**Calculated densities of states near the Fermi level of crystals that contain indium**

For 13 crystals that contain indium, the densities of states near the Fermi level were calculated with PBE, using FLEUR, and are listed below. The mean atomic mass requires no calculation. It is fixed by the formula. Whether each of these crystals can be made is not settled by such calculations, and some of them exist only on paper.

```
crystal,mean atomic mass (u),DOS within 0.2 eV of the Fermi level (states/eV per atom)
Lu3InN (Pm-3m),130.75,0.394
In4Pd (Ccce),113.14,0.511
InPt5Si (P4/mmm),159.76,0.437
InCuO2 (P4mm),52.59,0.370
K2InTl (F-43m),99.35,0.257
Sc4AlInIr2 (Pmmm),88.26,0.555
InP (NiAs type),72.90,0.384
Zr3Ti3In2C2 (P4mm),67.09,0.662
NaIn2 (P6/mmm),84.21,0.471
Zr3InN4 (Pm-3m),55.57,0.305
InSi (wurtzite),71.45,0.517
BaScInSi2 (Cmmm),70.66,0.506
In3Ni2 (P-3m1),92.37,0.349
```

Within this table, knowing the density of states near the Fermi level of a crystal does not indicate its mean atomic mass.